Calculated values of density of states near the Fermi level and distance to the site's neighbours for point defects in crystals that contain zirconium

For 7 point defects in crystals that contain zirconium, the density of states near the Fermi level and distance to the site's neighbours were calculated with r2SCAN using the unnamed code. The results are given in the table below.

| crystal | crystal structure | defect | DOS within 0.4 eV of the Fermi level (states/eV per atom) | mean distance to neighbours (Å) |
|---|---|---|---|---|
| Zr2Hf3N5 | R-3m | Ti-doped, cell of 30 atoms | 0.32 | 2.234 |
| Zr3Al4C6 | R-3m | 4.17% P | 0.13 | 2.487 |
| ZrHfN2 | C2/m | 12.5% C | 0.28 | 2.264 |
| ZrMoN2 | P-6m2 | 12.5% W | 0.39 | 2.099 |
| ZrAl3 | I4/mmm | 12.5% W | 0.28 | 2.843 |
| ZrTi3Si8 | Amm2 | Sb-doped, cell of 36 atoms | 0.31 | 2.716 |
| ZrCuSi2 | P4/nmm | Ge-doped, −1% biaxial strain in the (001) plane, cell of 32 atoms | 0.32 | 2.449 |

The distance to the site's neighbours was largest for ZrAl3 with 12.5% W (2.843 Å) and smallest for ZrMoN2 with 12.5% W (2.099 Å). Crystals with a higher density of states near the Fermi level generally had a smaller distance to the site's neighbours, although the trend was not strict. The trend was broken by ZrAl3 with 12.5% W and Zr3Al4C6 with 4.17% P: although the density of states near the Fermi level was higher for ZrAl3 with 12.5% W (0.28 states/eV per atom) than for Zr3Al4C6 with 4.17% P (0.13 states/eV per atom), the distance to the site's neighbours of ZrAl3 with 12.5% W was larger, at 2.843 Å against 2.487 Å. The 3 crystals that contain nitrogen had a mean distance to the site's neighbours of 2.199 Å, compared with 2.624 Å for the remainder.